For 7 crystals that contain cadmium, the Poisson's ratio and longitudinal speed of sound given here were computed with PET-OMAD-S, using UPET 0.3.1.

```
crystal            Poisson's ratio  longitudinal speed of sound (km/s)
Cd4P6ICl (C2)                 0.29                               3.991
Cd3HgS4 (P-43m)               0.37                               3.835
CdPbSe2 (R-3m)                0.32                               3.363
Cd3SnTe4 (I4/mmm)             0.30                               3.340
AlInCdSe4 (I-4)               0.27                               3.296
Al2CdTe4 (I-4)                0.24                               3.224
Zn2Cd3HgTe6 (Cm)              0.34                               3.193
```

Across these crystals, knowing the longitudinal speed of sound says little about the Poisson's ratio. A near match in longitudinal speed of sound (3.224 km/s for Al2CdTe4, 3.193 km/s for Zn2Cd3HgTe6) does not carry over to the Poisson's ratio, which is 0.24 for Al2CdTe4 and 0.34 for Zn2Cd3HgTe6.